# Calculated band gap and electron affinity of films that contain arsenic

The following table gathers 14 films that contain arsenic, together with their band gap and electron affinity as calculated at the PBE+D3(BJ) level in VASP. All calculations start from structures that were relaxed with PBE in a previous step.

| crystal | crystal structure | film | band gap (eV) | electron affinity (eV) |
|---|---|---|---|---|
| Li3As(110) | Fm-3m | 19.5 Å | 1.18 | 2.754 |
| AlBAs2(11-20) | R3m | 9.3 Å | 0.43 | 4.488 |
| Al4InAs2P3(010) | Cm | 6.0 Å | 0.50 | 4.930 |
| Al2AsP(11-20) | R3m | 4.0 Å | 2.10 | 3.727 |
| InAs(110) | zinc blende | 6.5 Å | 0.53 | 4.371 |
| Ca4LiGaAs4(010) | Cm | 4.2 Å | 1.04 | 3.439 |
| Ga3SbAs2(010) | Imm2 | 12.5 Å | 0.54 | 4.033 |
| Al3Ga2As3P2(100) | Imm2 | 4.0 Å | 1.94 | 3.669 |
| GaAs(110) | zinc blende | 14.2 Å | 0.73 | 4.167 |
| In3AsP2(100) | I-4m2 | 8.5 Å | 1.02 | 4.052 |
| Al2Ga2InAs5(010) | Cm | 6.2 Å | 0.45 | 4.706 |
| GaAlAs2(11-20) | R3m | 8.1 Å | 1.12 | 4.052 |
| GaInAs2(11-20) | R3m | 8.4 Å | 0.92 | 4.021 |
| AlGa2SbAs2(11-20) | P3m1 | 6.3 Å | 0.26 | 4.723 |

As a rule, though not without exceptions, the crystals whose electron affinity is larger are those whose band gap is smaller. Contrary to this tendency, GaAlAs2(11-20) has a larger electron affinity than GaInAs2(11-20) (4.052 eV against 4.021 eV), while its band gap is larger (1.12 eV against 0.92 eV). If we split the table into the 4 crystals that contain phosphorus and the remaining ones, the mean band gap is 1.39 eV for the first group and 0.72 eV for the second. The band gap ranges from 0.26 eV for AlGa2SbAs2(11-20) up to 2.10 eV for Al2AsP(11-20).